Calculated ionisation energy and band gap for films with (11-20) faces

This entry collects ionisation energy and band gap for 13 films with (11-20) faces. None of the values is measured: I calculated all of them in GPAW with PBEsol.

```
crystal             crystal structure                     film  ionisation energy (eV)  band gap (eV)
In3Sb2As(11-20)                  P3m1                    4.5 Å                    4.92           1.18
AlInP2(11-20)                    P3m1                   18.0 Å                    5.26           1.24
MgZnHgS3(11-20)                  P3m1                    7.9 Å                    6.06           1.86
CsNiCl3(11-20)               P6_3/mmc                    7.1 Å                    5.31           1.01
Al3SbAs2(11-20)                  P3m1                   10.3 Å                    5.07           0.50
Ca6Pb4S5F10(11-20)                  –  10 Å, Pb at the surface                    5.05           2.24
VInC2(11-20)                      R3m                    6.8 Å                    4.09           0.18
GaInAs2(11-20)                   P3m1                    6.2 Å                    5.26           0.83
MgZnSe2(11-20)                   P3m1                    6.1 Å                    5.97           2.49
Cd2TeSe(11-20)                   P3m1                    4.4 Å                    5.72           2.19
CaMgTe2(11-20)                   P3m1                   11.8 Å                    5.32           2.43
Na2TaNbO6(11-20)                  R-3                    5.5 Å                    6.04           3.44
Na4HgP2(11-20)                   R-3m                   12.4 Å                    3.54           0.63
```

No crystal here exceeds the ionisation energy of MgZnHgS3(11-20), which is 6.06 eV, and none falls below that of Na4HgP2(11-20), which is 3.54 eV. I see a general tendency for the band gap to be larger in crystals whose ionisation energy is higher. Compare CsNiCl3(11-20) and Ca6Pb4S5F10(11-20). Although the ionisation energy of CsNiCl3(11-20) (5.31 eV) is higher than that of Ca6Pb4S5F10(11-20) (5.05 eV), the band gap of CsNiCl3(11-20) (1.01 eV) is smaller than that of Ca6Pb4S5F10(11-20) (2.24 eV). The 3 crystals that contain magnesium have a mean ionisation energy of 5.78 eV. The others average 5.03 eV.